Sheets that contain tellurium: ionisation energy and effective electron mass

The table below lists the ionisation energy and effective electron mass of 6 sheets that contain tellurium, calculated at the LDA level with CP2K. The geometries used here are those obtained from an earlier relaxation with PBE+D3(BJ).

| crystal | form | ionisation energy (eV) | electron mass (mₑ) |
|---|---|---|---|
| In3TeSeS | 2 layers | 5.60 | 0.15 |
| BiSbTe3 | single layer | 5.36 | 0.09 |
| CrSiTe3 | 2 layers | 5.23 | 0.61 |
| CuTe2Cl | 2 layers | 5.18 | 2.58 |
| BiSbTe2Se | 3 layers | 5.06 | 0.08 |
| Sb2Te3 | single layer | 5.05 | 0.12 |

The ionisation energy and the effective electron mass do not appear to be related in any consistent way here. The 3 crystals that contain antimony have a mean ionisation energy of 5.16 eV, against 5.34 eV for the remainder. The highest ionisation energy belongs to In3TeSeS (5.60 eV) and the lowest to Sb2Te3 (5.05 eV).